**Computed Poisson's ratio, minimum direct gap and Debye temperature for crystals of space group Imm2**

Below are Poisson's ratio, minimum direct gap and Debye temperature for 9 crystals of space group Imm2. All numbers come from our own GFN1-xTB calculations in tblite.

```
crystal   Poisson's ratio  minimum direct gap (eV)  elastic Debye temperature (K)
B3PN2                0.17                     3.88                           1392
SiC3                 0.22                     1.37                           1310
B3P2N                0.18                     2.41                           1139
B5As2N3              0.18                     1.36                           1024
SiC                  0.27                     1.12                            880
B3AsP2               0.17                     2.59                            838
Si4SnC5              0.24                     1.87                            787
Si8GeC               0.28                     0.18                            543
Si4Ge5Sn             0.29                     0.28                            339
```

The table shows the Poisson's ratio mostly running against the minimum direct gap: larger minimum direct gap, lower Poisson's ratio. Compare Si4SnC5 with B5As2N3: the minimum direct gap of Si4SnC5 is larger (1.87 eV against 1.36 eV), and still its Poisson's ratio is higher, at 0.24 against 0.18. Among these crystals, B3PN2 shows the largest minimum direct gap (3.88 eV), while Si8GeC shows the smallest (0.18 eV). We split the table: 3 crystals contain phosphorus and average 2.96 eV for the minimum direct gap, the remaining ones 1.03 eV.